This table gives 16 point defects in crystals that contain tungsten and their substitution energy, distance to the site's neighbours and change in volume per atom. All values come from r2SCAN+D3(BJ) calculations run in VASP.

| crystal | crystal structure | defect | substitution energy (eV) | mean distance to neighbours (Å) | change in volume (%) |
|---|---|---|---|---|---|
| NbWS4 | P-6m2 | Fe-doped, cell of 24 atoms | 2.22 | 2.321 | −2.6 |
| W2SeS3 | Pmm2 | Cr-doped, cell of 24 atoms | 1.02 | 2.340 | −1.0 |
| WMoTe2Se2 | P3m1 | V-doped, cell of 24 atoms | −0.59 | 2.582 | −0.5 |
| WMoSeS3 | P3m1 | Fe-doped, cell of 24 atoms | 3.24 | 2.353 | −0.4 |
| W3MoS8 | P-6m2 | P-doped, cell of 36 atoms | 1.95 | 2.405 | −0.3 |
| TaNbW2Se8 | Pmm2 | As-doped, cell of 24 atoms | 1.78 | 2.554 | −0.1 |
| W4SeS7 | P3m1 | As-doped, cell of 36 atoms | 2.17 | 2.532 | −0.1 |
| NbWSe3S | P3m1 | Mo-doped, cell of 24 atoms | −0.43 | 2.540 | 0.0 |
| WMo3Se2S6 | Pmm2 | Br-doped, cell of 24 atoms | 1.11 | 2.624 | 0.1 |
| WMo3Se4S4 | R3m | Sb-doped, cell of 24 atoms | 2.10 | 2.736 | 0.2 |
| WTeSe | P6_3mc | Sb-doped, cell of 24 atoms | 2.11 | 2.716 | 0.5 |
| W3MoSe8 | P-6m2 | Sb-doped, cell of 36 atoms | 2.38 | 2.738 | 0.5 |
| WS2 | P6_3/mmc | Li-doped, cell of 24 atoms | 4.01 | 2.452 | 0.9 |
| TaWSeS3 | P3m1 | Bi-doped, cell of 36 atoms | 2.52 | 2.916 | 0.9 |
| W2Se3S | P-6m2 | I-doped, cell of 36 atoms | 2.02 | 2.802 | 1.2 |
| TaW3S8 | Pmm2 | Bi-doped, cell of 24 atoms | 5.86 | 2.629 | 5.5 |

The distance to the site's neighbours and the change in volume per atom tend to rise together. A larger distance to the site's neighbours usually goes with a larger change in volume per atom. Br-doped WMo3Se2S6 goes against this tendency when set beside Li-doped WS2. Its distance to the site's neighbours is larger (2.624 Å against 2.452 Å). Its change in volume per atom is smaller (0.1 % against 0.9 %). Averaged over the 3 crystals that contain tantalum, the change in volume per atom is 2.1 %. Averaged over the others, it is −0.1 %.

The defect energies assume neutral defects. Atoms are exchanged with the pure elements.